Listed below are 8 crystals of space group P2 together with their phonon-limited resistivity at 300 K and lattice parameter b. The values come from r2SCAN calculations performed in the unnamed code.

```json
[
  {"crystal": "ZrTiTaSi6", "resistivity from phonons at 300 K (μΩ cm)": 14, "b (Å)": 6.6726},
  {"crystal": "ZrTaNbSi6", "resistivity from phonons at 300 K (μΩ cm)": 16, "b (Å)": 6.6707},
  {"crystal": "ZrTaMoSi6", "resistivity from phonons at 300 K (μΩ cm)": 34, "b (Å)": 6.5919},
  {"crystal": "ZrTiWSi6", "resistivity from phonons at 300 K (μΩ cm)": 19, "b (Å)": 6.5847},
  {"crystal": "ZrTaVSi6", "resistivity from phonons at 300 K (μΩ cm)": 19, "b (Å)": 6.5791},
  {"crystal": "HfTiWSi6", "resistivity from phonons at 300 K (μΩ cm)": 17, "b (Å)": 6.5625},
  {"crystal": "TiNbWSi6", "resistivity from phonons at 300 K (μΩ cm)": 34, "b (Å)": 6.5014},
  {"crystal": "TiVWSi6", "resistivity from phonons at 300 K (μΩ cm)": 39, "b (Å)": 6.4117}
]
```

Among the crystals listed, TiVWSi6 has the highest phonon-limited resistivity at 300 K, at 39 μΩ cm, while ZrTiTaSi6 has the lowest, at 14 μΩ cm. The phonon-limited resistivities at 300 K and lattice parameters b broadly run against each other: where the phonon-limited resistivity at 300 K is higher, the lattice parameter b is mostly smaller.

ZrTaMoSi6 and HfTiWSi6 run counter to this tendency. ZrTaMoSi6 has the higher phonon-limited resistivity at 300 K of the two, 34 μΩ cm against 17 μΩ cm, but a larger lattice parameter b, 6.5919 Å against 6.5625 Å. The 5 crystals that contain zirconium have a mean phonon-limited resistivity at 300 K of 20 μΩ cm, compared with 30 μΩ cm for the others.